Here 13 crystals of space group Pnma are listed with volume per atom and formation energy. These values were calculated in the unnamed code with PBEsol. The column of mean atomic mass needs no calculation. The formula fixes it.

```
crystal,mean atomic mass (u),volume per atom (Å³),formation energy (eV/atom)
LaSi,83.50,24.8,-0.77
CaCl2,36.99,22.3,-2.44
YP2,50.28,18.3,-1.04
TiAl,37.42,15.8,-0.39
TiSiGe,49.53,14.7,-0.41
Pd3P,87.56,14.3,-0.53
Ag3PO4,52.32,13.7,-1.06
Ru2Si,76.74,12.9,-0.43
CoGe,65.78,12.7,-0.28
In2O3,55.53,11.9,-1.44
VInO3,42.75,10.7,-1.90
MnInO3,43.55,10.6,-1.61
Ni2Si,48.49,10.6,-0.62
```

Compare VInO3 and Ni2Si. Their volume per atom is almost equal: 10.7 Å³ and 10.6 Å³. Their formation energy is not: -1.90 eV/atom and -0.62 eV/atom. The formation energy does not follow the volume per atom in any clear way here. In the table, 3 crystals contain indium. Their mean volume per atom is 11.1 Å³, against 16.0 Å³ for the rest.